### Longitudinal speed of sound, transverse speed of sound, Poisson's ratio and elastic constant C44 of crystals that contain cadmium

Each row of the table is one of 8 crystals that contain cadmium. The columns give the longitudinal speed of sound, transverse speed of sound, Poisson's ratio and elastic constant C44. These are results of PW91 calculations in SIESTA.

| crystal | longitudinal speed of sound (km/s) | transverse speed of sound (km/s) | Poisson's ratio | C44 (GPa) |
|---|---|---|---|---|
| CdO (rock salt) | 5.09 | 2.6 | 0.32 | 52 |
| CdSe (rock salt) | 3.92 | 2.1 | 0.29 | 24 |
| MgCdAsCl (P-6m2) | 4.10 | 2.0 | 0.34 | 18 |
| CdS (zinc blende) | 4.13 | 1.9 | 0.36 | 25 |
| CdHgS2 (P3m1) | 3.78 | 1.7 | 0.38 | 14 |
| CdSe (wurtzite) | 3.63 | 1.7 | 0.37 | 13 |
| Cd2SeS (P3m1) | 3.79 | 1.7 | 0.38 | 12 |
| CdTe (zinc blende) | 3.28 | 1.5 | 0.36 | 19 |

3 crystals in the table contain sulfur. Their mean Poisson's ratio is 0.37. The mean for the others is 0.34. Crystals with a higher elastic constant C44 mostly have a lower Poisson's ratio. An exception is CdS. Its elastic constant C44 of 25 GPa is higher than the 18 GPa of MgCdAsCl. Its Poisson's ratio of 0.36 is higher than the 0.34 of MgCdAsCl.